Elastic constant C13, Young's modulus and elastic constant C33 of crystals that contain manganese

Listed are 13 crystals that contain manganese and their elastic constant C13, Young's modulus and elastic constant C33. The calculations used MACE-MPA-0 and were carried out in MACE.

\begin{tabular}{lrrrr}
\hline
crystal & structure & C13 (GPa) & Young's modulus (GPa) & C33 (GPa) \\
\hline
CaMg4Mn & P-6m2 & 16.17 & 26 & 44.8 \\
Mn4Te2SeS & R3m & 23.33 & 39 & 63.0 \\
Mn2In8CuAg & P422 & 38.94 & 53 & 76.2 \\
LaMn2Ge2C & P4/mmm & 66.16 & 143 & 106.4 \\
Mn2NiPdSb2 & R3m & 70.59 & 97 & 158.0 \\
Mn2Au3Rh3 & P-4m2 & 134.47 & 162 & 215.2 \\
MnFeSi & P6\_3/mmc & 44.72 & 170 & 232.1 \\
Mn6PtIr & P-6m2 & 0.15 & 219 & 257.1 \\
Mn6AlAuC2 & P4/mmm & 91.57 & 218 & 262.9 \\
MnFe2Co2NiPdPt & R3m & 91.17 & 167 & 296.5 \\
Nb2MnFe & P4/mmm & 150.78 & 189 & 302.5 \\
VMnP2 & P-3m1 & 132.11 & 246 & 333.1 \\
MnMoN2 & P-6m2 & 133.20 & 419 & 636.8 \\
\hline
\end{tabular}

MnMoN2 has the highest Young's modulus in the table, 419 GPa. The lowest Young's modulus belongs to CaMg4Mn, at 26 GPa. Crystals with a higher Young's modulus tend to have a higher elastic constant C33 as well. Compare Mn6PtIr with MnFe2Co2NiPdPt. With 219 GPa against 167 GPa, Mn6PtIr has the higher Young's modulus. Its elastic constant C33, however, is lower, at 257.1 GPa against 296.5 GPa.